Below are 10 crystals that contain selenium with their density and volume per atom. The values come from calculations with PBE+U, run in Quantum ESPRESSO 7.5. Mean atomic mass is fixed by the formula. It is not an output of the calculations.

| crystal | structure | mean atomic mass (u) | density (g/cm³) | volume per atom (Å³) |
|---|---|---|---|---|
| Pb2TeSe | P-4m2 | 155 | 5.757 | 44.78 |
| HgSe | zinc blende | 140 | 7.545 | 30.76 |
| CdSe | zinc blende | 96 | 5.329 | 29.82 |
| ZnCdSe2 | R3m | 84 | 5.221 | 26.70 |
| Zn2TeSe | P-4m2 | 84 | 5.271 | 26.57 |
| MgZnCd2Se2S2 | Fmm2 | 67 | 4.359 | 25.55 |
| ZnCdSeS | Pmm2 | 72 | 4.841 | 24.77 |
| ZnSe | zinc blende | 72 | 5.061 | 23.68 |
| ZnSe | wurtzite | 72 | 5.074 | 23.62 |
| Zn4SeS3 | P-43m | 55 | 4.298 | 21.09 |

Crystals with a higher mean atomic mass mostly have a higher density. Pb2TeSe is an exception. Its mean atomic mass is higher than that of HgSe (155 u against 140 u). But its density is lower: 5.757 g/cm³ against 7.545 g/cm³. Pb2TeSe is less dense than HgSe because its atoms take up more room. The volumes per atom are 44.78 Å³ and 30.76 Å³. This outweighs the heavier atoms of Pb2TeSe.